### Crystals that contain silicon, computed band gaps

Calculations with G0W0@PBE in VASP 6.6.1 gave band gaps for 9 crystals that contain silicon. The results are listed below. Before these calculations, the structures had been relaxed with LDA. Unlike the other values, the mean atomic mass is fixed by the formula.

```
crystal,structure,mean atomic mass (u),band gap (eV)
Si3Ge4Sn,P-43m,61.69,0.733
Si3Sn,P-4m2,50.74,0.599
SiGe,Pmm2,50.36,0.777
SiGeSn2O8,C2/m,38.84,3.640
SnSiO4,I4_1md,35.13,4.716
MgZnSi2O6,R3,24.18,7.454
MgSiN2,R3m,20.10,3.162
MgSiO3,R-3,20.08,9.154
Si2CO6,C2,18.24,9.395
```

The band gap is largest for Si2CO6 (9.395 eV) and smallest for Si3Sn (0.599 eV). Sorted by mean atomic mass, the crystals show a mostly falling band gap. A crystal with a higher mean atomic mass usually has a smaller band gap. SnSiO4 does not follow this. Its mean atomic mass is higher than that of MgSiN2, 35.13 u against 20.10 u. Yet its band gap is larger: 4.716 eV against 3.162 eV.